Listed below are 9 crystals of space group C2/m with their volume per atom, density and formation energy, as calculated with PBEsol in GPAW 26.7.0. The mean atomic mass was not a calculated result. It followed directly from the chemical formula.

```
crystal     mean atomic mass (u)  volume per atom (Å³)  density (g/cm³)  formation energy (eV/atom)
Al2Ga                      41.23                  16.7              4.1                       0.014
ZnCuS2                     48.26                  16.2              5.0                      -0.326
TaTe2                     145.38                  25.3              9.5                      -0.388
Ti2TaNb2N5                 53.25                  10.0              8.8                      -1.480
ZrTiSi4                    41.91                  15.2              4.6                      -0.691
Sn6TeSe2S3                 91.17                  25.5              5.9                      -0.413
Hf4Nb3C7                   76.91                  11.7             10.9                      -0.865
ZrHf3Ti2N6                 67.21                  10.9             10.2                      -1.878
KSrFe4As4                  64.98                  18.1              6.0                      -0.424
```

Crystals with a higher mean atomic mass tended to have a higher density as well. Not every crystal followed this tendency. TaTe2, with a mean atomic mass of 145.38 u, had a higher mean atomic mass than Hf4Nb3C7 (76.91 u), yet its density of 9.5 g/cm³ was lower than the 10.9 g/cm³ of Hf4Nb3C7. Although its atoms were heavier, TaTe2 was less dense than Hf4Nb3C7, because its volume per atom was larger: 25.3 Å³ against 11.7 Å³. The density ranged from 4.1 g/cm³ for Al2Ga to 10.9 g/cm³ for Hf4Nb3C7.